For this table we took 12 crystals of two elements and ran PBE calculations in GPAW 26.7.0 to get their densities of states near the Fermi level. Before any of this, the crystal structures had been relaxed with r2SCAN. The mean atomic mass in the table was not a calculated result. It followed directly from the formula.

<table>
<tr><th>crystal</th><th>structure</th><th>mean atomic mass (u)</th><th>DOS within 0.2 eV of the Fermi level (states/eV per atom)</th></tr>
<tr><td>HfSi2</td><td>Cmcm</td><td>78.2</td><td>0.25</td></tr>
<tr><td>GaAg2</td><td>P-62m</td><td>95.2</td><td>0.28</td></tr>
<tr><td>VSi2</td><td>P6_422</td><td>35.7</td><td>0.58</td></tr>
<tr><td>LiC6</td><td>P6/mmm</td><td>11.3</td><td>0.16</td></tr>
<tr><td>IrTe2</td><td>C2/m</td><td>149.1</td><td>0.22</td></tr>
<tr><td>MgPt</td><td>P2_13</td><td>109.7</td><td>0.40</td></tr>
<tr><td>NiB</td><td>Pnma</td><td>34.8</td><td>0.40</td></tr>
<tr><td>IrS2</td><td>rutile</td><td>85.4</td><td>0.94</td></tr>
<tr><td>TlHg3</td><td>Cu3Au type</td><td>201.5</td><td>0.29</td></tr>
<tr><td>WSi2</td><td>I4/mmm</td><td>80.0</td><td>0.08</td></tr>
<tr><td>ZrGa3</td><td>I4/mmm</td><td>75.1</td><td>0.23</td></tr>
<tr><td>LaIn2</td><td>Imma</td><td>122.8</td><td>0.76</td></tr>
</table>

The highest density of states near the Fermi level in the table belonged to IrS2 (0.94 states/eV per atom), and the lowest density of states near the Fermi level belonged to WSi2 (0.08 states/eV per atom). Knowing the mean atomic mass of a crystal in this set told us little about its density of states near the Fermi level.